Crystals that contain chlorine: minimum direct gaps

We calculated the minimum direct gaps of 6 crystals that contain chlorine with RPBE, using GPAW. The results are summarized in the table. Structural relaxation was done beforehand, with PBE+D3(BJ). Unlike the other columns, the mean atomic mass is taken from the formula, not calculated.

| crystal | structure | minimum direct gap (eV) | mean atomic mass (u) |
|---|---|---|---|
| SnCl4 | C2/c | 2.3 | 52.10 |
| HfCl4 | C2/c | 3.9 | 64.06 |
| CdHgCl4 | C2/m | 2.8 | 75.80 |
| TiCl4 | C2/c | 2.5 | 37.93 |
| ZrCl4 | C2/c | 3.6 | 46.60 |
| TaSbCl8 | Cmmm | 1.2 | 58.63 |

Of all entries, TaSbCl8 shows the smallest minimum direct gap, 1.2 eV, while HfCl4 shows the largest, 3.9 eV. Knowing the minimum direct gap of a crystal here says little about its mean atomic mass. Consider TiCl4 2.5 eV, ZrCl4 3.6 eV, HfCl4 3.9 eV. Here a single element moves down its group, and each step gives a higher value of the minimum direct gap.